**Table of maximum atomic spin moment and degree of spin polarisation near the Fermi level for crystals of three elements**

This table holds calculated maximum atomic spin moment and degree of spin polarisation near the Fermi level for 17 crystals of three elements. The method was PBE, run in GPAW 26.7.0. All structures had first been relaxed with PBE+D3(BJ). The column of mean atomic mass is not output of the calculations. It is taken from the formula.

```json
[
  {"crystal": "VSn2S6", "structure": "C2/m", "max. spin moment of an atom (μB)": 1.070, "mean atomic mass (u)": 53.41, "degree of spin polarisation (%)": 83.88},
  {"crystal": "VPtS4", "structure": "P2/m", "max. spin moment of an atom (μB)": 1.115, "mean atomic mass (u)": 62.38, "degree of spin polarisation (%)": 76.03},
  {"crystal": "HfVSe4", "structure": "P2/m", "max. spin moment of an atom (μB)": 1.191, "mean atomic mass (u)": 90.89, "degree of spin polarisation (%)": 70.10},
  {"crystal": "TiVI6", "structure": "P-31m", "max. spin moment of an atom (μB)": 2.052, "mean atomic mass (u)": 107.53, "degree of spin polarisation (%)": 55.89},
  {"crystal": "MoSbF", "structure": "P-6m2", "max. spin moment of an atom (μB)": 1.683, "mean atomic mass (u)": 78.90, "degree of spin polarisation (%)": 48.45},
  {"crystal": "VPtTe4", "structure": "P2/m", "max. spin moment of an atom (μB)": 1.548, "mean atomic mass (u)": 126.07, "degree of spin polarisation (%)": 46.25},
  {"crystal": "VSbSe4", "structure": "P2/m", "max. spin moment of an atom (μB)": 0.902, "mean atomic mass (u)": 81.43, "degree of spin polarisation (%)": 43.51},
  {"crystal": "MnPbF6", "structure": "P4/mmm", "max. spin moment of an atom (μB)": 3.582, "mean atomic mass (u)": 47.02, "degree of spin polarisation (%)": 39.28},
  {"crystal": "VWS4", "structure": "P-6m2", "max. spin moment of an atom (μB)": 0.650, "mean atomic mass (u)": 60.50, "degree of spin polarisation (%)": 37.18},
  {"crystal": "VBiS4", "structure": "P-6m2", "max. spin moment of an atom (μB)": 0.690, "mean atomic mass (u)": 64.69, "degree of spin polarisation (%)": 21.88},
  {"crystal": "NbVS4", "structure": "P-6m2", "max. spin moment of an atom (μB)": 0.774, "mean atomic mass (u)": 45.35, "degree of spin polarisation (%)": 18.43},
  {"crystal": "ReMoTe4", "structure": "P-6m2", "max. spin moment of an atom (μB)": 0.358, "mean atomic mass (u)": 132.09, "degree of spin polarisation (%)": 17.80},
  {"crystal": "TaFeS4", "structure": "P-6m2", "max. spin moment of an atom (μB)": 1.435, "mean atomic mass (u)": 60.84, "degree of spin polarisation (%)": 15.93},
  {"crystal": "ReTeSe", "structure": "P-6m2", "max. spin moment of an atom (μB)": 0.487, "mean atomic mass (u)": 130.93, "degree of spin polarisation (%)": 11.82},
  {"crystal": "TiReSe4", "structure": "P-6m2", "max. spin moment of an atom (μB)": 0.178, "mean atomic mass (u)": 91.66, "degree of spin polarisation (%)": 11.76},
  {"crystal": "VReSe4", "structure": "P-6m2", "max. spin moment of an atom (μB)": 0.422, "mean atomic mass (u)": 92.17, "degree of spin polarisation (%)": 7.52},
  {"crystal": "TiVS4", "structure": "P-3m1", "max. spin moment of an atom (μB)": 0.501, "mean atomic mass (u)": 37.84, "degree of spin polarisation (%)": 5.96}
]
```

VSn2S6 has the highest degree of spin polarisation near the Fermi level in the table, at 83.88 %. TiVS4 has the lowest, at 5.96 %. In most pairs of crystals, the one with the higher degree of spin polarisation near the Fermi level also has the larger maximum atomic spin moment. VSn2S6 and MnPbF6 break the tendency. With 83.88 %, the degree of spin polarisation near the Fermi level of VSn2S6 is higher than the 39.28 % of MnPbF6. Its maximum atomic spin moment, 1.070 μB, is smaller than the 3.582 μB of MnPbF6.